## Computed birefringence, minimum direct gap and refractive index of crystals that contain oxygen

The table below lists birefringence, minimum direct gap and refractive index for 11 crystals that contain oxygen. These are calculated values, obtained with r2SCAN using the unnamed plane-wave code.

| crystal | birefringence, extraordinary less ordinary index | minimum direct gap (eV) | long-wavelength refractive index |
|---|---|---|---|
| LiTaO2 (P6_3/mmc) | −1.156 | 2.1 | 2.71 |
| GaIn3O6 (R3) | −0.052 | 2.1 | 2.10 |
| RbNbO3 (P4mm) | −0.305 | 3.1 | 1.97 |
| Mg4SiSnO8 (F-43m) | 0.000 | 4.0 | 1.78 |
| Ba2LaTaO6 (R-3) | −0.026 | 4.3 | 2.08 |
| La2ZnSiO6 (R-3) | −0.033 | 4.8 | 2.13 |
| MgGeO3 (R-3) | −0.081 | 5.0 | 1.84 |
| BaWO4 (I4_1/a) | −0.001 | 5.3 | 1.81 |
| SiO2 (P6_222) | 0.007 | 6.5 | 1.51 |
| RbBe2BO3F2 (R32) | −0.071 | 6.8 | 1.47 |
| BeO (P4_2/mnm) | −0.014 | 8.1 | 1.70 |

The highest refractive index in the table belongs to LiTaO2 (2.71), and the lowest to RbBe2BO3F2 (1.47). If you compare refractive indices and minimum direct gaps, the crystals with the higher refractive indices mostly have the smaller minimum direct gaps.

La2ZnSiO6 goes against this. Its refractive index is higher than that of RbNbO3 (2.13 against 1.97), yet its minimum direct gap is larger (4.8 eV against 3.1 eV). Compare GaIn3O6 with La2ZnSiO6: the refractive index is 2.10 versus 2.13, nearly equal, but the minimum direct gap is 2.1 eV versus 4.8 eV.